6 crystals of space group Pmmm that contain rhodium. Columns: volume per atom, density and lattice parameter b. Values calculated with PBE, run in SIESTA 5.4.2. The mean atomic mass column comes from the formula, not from the calculations.

| crystal | volume per atom (Å³) | density (g/cm³) | mean atomic mass (u) | b (Å) |
|---|---|---|---|---|
| FeNiPdRh | 13.316 | 10.1 | 81 | 3.782 |
| NiPtRhRu | 13.722 | 13.8 | 114 | 3.785 |
| TiCoRhRu | 13.387 | 9.6 | 78 | 3.799 |
| TaCoRhRu | 13.963 | 13.2 | 111 | 3.829 |
| TiTaCo2Rh2Ru2 | 13.683 | 11.4 | 94 | 3.837 |
| Al7Co4Rh | 15.072 | 4.8 | 44 | 5.314 |

Range of lattice parameter b: from 3.782 Å for FeNiPdRh to 5.314 Å for Al7Co4Rh. Where the volume per atom is larger, the lattice parameter b is mostly larger too. NiPtRhRu vs TiCoRhRu: the volume per atom of NiPtRhRu is larger (13.722 Å³ vs 13.387 Å³), its lattice parameter b smaller (3.785 Å vs 3.799 Å). Contrary to the trend.